**Computed elastic constant C33 and mean nearest-neighbour distance across crystals that contain phosphorus**

For 12 crystals that contain phosphorus, the elastic constant C33 and mean nearest-neighbour distance were calculated with MACE-MPA-0+D3(BJ) using MACE 0.3.16, and the table gives the results.

| crystal | structure | C33 (GPa) | mean nearest-neighbour distance (Å) |
|---|---|---|---|
| Ga3BP4 | R3m | 190.2 | 2.21 |
| Al3BP2N2 | P-4m2 | 203.6 | 1.95 |
| Ba2Ca2BiPS | I4mm | 72.4 | 2.94 |
| Al3In2As3P2 | R3m | 137.0 | 2.45 |
| Al2GaInP4 | P-4m2 | 122.6 | 2.39 |
| BiPTe2 | P3m1 | 53.0 | 2.90 |
| K2Hg2SbP | P-6m2 | 22.2 | 2.96 |
| GaBSbP | P3m1 | 155.4 | 2.16 |
| Al5InP6 | P31m | 178.5 | 2.37 |
| GePTe3 | R-3 | 51.9 | 2.61 |
| GaP | wurtzite | 195.6 | 2.36 |
| In4SbAsP2 | P-42m | 74.9 | 2.62 |

In most pairs, the crystal with the larger mean nearest-neighbour distance has the lower elastic constant C33. Ba2Ca2BiPS and GePTe3 run against this tendency: Ba2Ca2BiPS has the larger mean nearest-neighbour distance (2.94 Å against 2.61 Å), yet its elastic constant C33 is higher, 72.4 GPa against 51.9 GPa. Al2GaInP4 and GaP match closely in mean nearest-neighbour distance (2.39 Å, 2.36 Å) yet not in elastic constant C33 (122.6 GPa, 195.6 GPa). K2Hg2SbP has the largest mean nearest-neighbour distance, 2.96 Å, while Al3BP2N2 has the smallest, 1.95 Å.